# Table of distance to the site's neighbours and substitution energy for point defects in crystals that contain boron

Calculated here with PBEsol in the unnamed code: distance to the site's neighbours and substitution energy of 8 point defects in crystals that contain boron, one row per crystal.

| crystal | crystal structure | defect | mean distance to neighbours (Å) | substitution energy (eV) |
|---|---|---|---|---|
| ScB2 | P6/mmm | C-doped, cell of 24 atoms | 1.75 | 0.409 |
| AlB2 | P6/mmm | Ga-doped, cell of 72 atoms | 1.97 | 3.299 |
| RuB2 | Pmmn | Al-doped, cell of 24 atoms | 2.12 | 2.042 |
| FeCo3B4 | Pm | Ga-doped, cell of 32 atoms | 2.24 | 2.022 |
| Ga5InBAs7 | R3m | Cd-doped, cell of 56 atoms | 2.56 | 0.447 |
| Mo3B2 | P4/mbm | Cr-doped, cell of 30 atoms | 2.57 | −0.206 |
| UReB4 | Cmmm | Hf-doped, cell of 24 atoms | 2.75 | −0.130 |
| YB6 | Pm-3m | Er-doped, cell of 28 atoms | 3.00 | −0.315 |

Er-doped YB6 has the largest distance to the site's neighbours of the set, 3.00 Å, while the smallest distance to the site's neighbours is that of C-doped ScB2, 1.75 Å. There is a general tendency for a larger distance to the site's neighbours to come with a lower substitution energy. Not every pair follows the tendency. The distance to the site's neighbours of Al-doped RuB2 is larger than that of C-doped ScB2 (2.12 Å versus 1.75 Å), while its substitution energy of 2.042 eV is higher than the 0.409 eV of C-doped ScB2. The defects are neutral, and their energies are for atoms exchanged with the pure elements.